We used VASP with PBE+U to calculate the maximum atomic spin moment and lattice parameter b of 16 crystals of space group P2_12_12_1 that contain oxygen, and the table summarizes what came out.

| crystal | max. spin moment of an atom (μB) | b (Å) |
|---|---|---|
| SrMnSnO4 | 4.58 | 6.63 |
| Li2MnNiO3 | 4.49 | 6.00 |
| Li2MnCoO3 | 4.49 | 6.02 |
| CaScMnO4 | 3.85 | 6.69 |
| VFeGeO4 | 3.75 | 6.24 |
| RbFeBO3 | 3.74 | 7.15 |
| CsFeBO3 | 3.74 | 7.29 |
| KFeBO3 | 3.73 | 7.03 |
| RbKFeO2 | 3.67 | 7.03 |
| RbKCoO2 | 2.50 | 6.98 |
| CaCrRhO4 | 2.25 | 6.24 |
| VTlO2 | 1.90 | 5.89 |
| NiAgSiO4 | 1.83 | 7.32 |
| CsNiBO3 | 1.78 | 7.17 |
| KNiBO3 | 1.77 | 6.88 |
| NaLiNi2O3 | 1.75 | 6.12 |

NiAgSiO4 stands out with the largest lattice parameter b, 7.32 Å, whereas the smallest value, 5.89 Å, is found for VTlO2. Sorting the crystals by maximum atomic spin moment gives no clear ordering of the lattice parameter b.